For 12 crystals of space group Pmc2_1, the table gives the density, formation energy and mean nearest-neighbour distance, all calculated in VASP at the PBEsol level.

<table>
<tr><th>crystal</th><th>density (g/cm³)</th><th>formation energy (eV/atom)</th><th>mean nearest-neighbour distance (Å)</th></tr>
<tr><td>AlGaBi2</td><td>6.71</td><td>0.0962</td><td>2.74</td></tr>
<tr><td>MnFeW2Si4</td><td>9.46</td><td>-0.1333</td><td>2.39</td></tr>
<tr><td>CrFeAs2</td><td>7.96</td><td>-0.2510</td><td>2.35</td></tr>
<tr><td>NbWSi2</td><td>9.47</td><td>-0.3414</td><td>2.51</td></tr>
<tr><td>HfAl2Pt</td><td>10.73</td><td>-0.5420</td><td>2.70</td></tr>
<tr><td>ZrRuSi2</td><td>6.63</td><td>-0.6133</td><td>2.49</td></tr>
<tr><td>ZrHfSi2</td><td>7.96</td><td>-0.9638</td><td>2.58</td></tr>
<tr><td>HgSnH2O4</td><td>7.32</td><td>-1.1321</td><td>1.43</td></tr>
<tr><td>ScGaN2</td><td>4.67</td><td>-1.1436</td><td>1.98</td></tr>
<tr><td>ScBN2</td><td>3.66</td><td>-1.1739</td><td>1.71</td></tr>
<tr><td>ScAlN2</td><td>3.55</td><td>-1.6042</td><td>1.94</td></tr>
<tr><td>WMoO5</td><td>5.12</td><td>-1.9382</td><td>1.82</td></tr>
</table>

HfAl2Pt comes out on top for density with 10.73 g/cm³, while ScAlN2 sits at the bottom with 3.55 g/cm³. Crystals with a higher density tend to have a higher formation energy as well.

Compare HfAl2Pt with AlGaBi2. Although the density of HfAl2Pt is higher (10.73 g/cm³ against 6.71 g/cm³), its formation energy is lower, at -0.5420 eV/atom against 0.0962 eV/atom. HgSnH2O4 and ZrRuSi2 also go against the trend. HgSnH2O4 has the higher density (7.32 g/cm³ against 6.63 g/cm³), yet its formation energy is lower (-1.1321 eV/atom against -0.6133 eV/atom). For the 3 crystals that contain nitrogen, the mean density comes to 3.96 g/cm³. The remaining crystals average 7.93 g/cm³.